### Films that contain niobium: calculated density of states near the Fermi level, mean nearest-neighbour distance and surface energy

The following table reports calculated density of states near the Fermi level, mean nearest-neighbour distance and surface energy for 12 films that contain niobium, obtained with PBEsol in VASP.

| crystal | crystal structure | film | DOS within 0.2 eV of the Fermi level (states/eV per atom) | mean nearest-neighbour distance (Å) | surface energy (J/m²) |
|---|---|---|---|---|---|
| NbVC(11-20) | P3m1 | 7.5 Å | 0.8 | 2.012 | 3.34 |
| TaNbN(11-20) | P3m1 | 7.7 Å | 0.6 | 2.084 | 2.97 |
| NbW(010) | Cmmm | 11.3 Å | 0.8 | 2.733 | 2.95 |
| Zr2NbN3(10-10) | P-3m1 | 5.5 Å | 0.7 | 2.077 | 2.65 |
| TiNbMo2(010) | Imm2 | 4.4 Å | 1.3 | 2.562 | 2.62 |
| Nb3V(100) | Pmma | 4.8 Å | 0.9 | 2.594 | 2.46 |
| NbPd3(100) | I4/mmm | 7.8 Å | 0.9 | 2.647 | 2.41 |
| NbAlNi2(110) | Heusler | 4.2 Å | 0.8 | 2.412 | 2.15 |
| NbSiC2(11-20) | R3m | 8.0 Å | 0.3 | 1.902 | 1.94 |
| TaNbVC3(010) | Imm2 | 4.4 Å | 0.4 | 2.086 | 1.78 |
| NbO2(100) | C2/m | 6.1 Å | 0.5 | 1.907 | 1.42 |
| TiNbO4(100) | Cmmm | 6.6 Å | 0.5 | 1.897 | 0.65 |

The mean nearest-neighbour distance ranges from 1.897 Å for TiNbO4(100) to 2.733 Å for NbW(010). A higher density of states near the Fermi level is, for most of the crystals, accompanied by a larger mean nearest-neighbour distance. For NbVC(11-20) and TaNbVC3(010) the trend is reversed: NbVC(11-20) has the higher density of states near the Fermi level of the two (0.8 states/eV per atom against 0.4 states/eV per atom), while its mean nearest-neighbour distance is smaller (2.012 Å against 2.086 Å).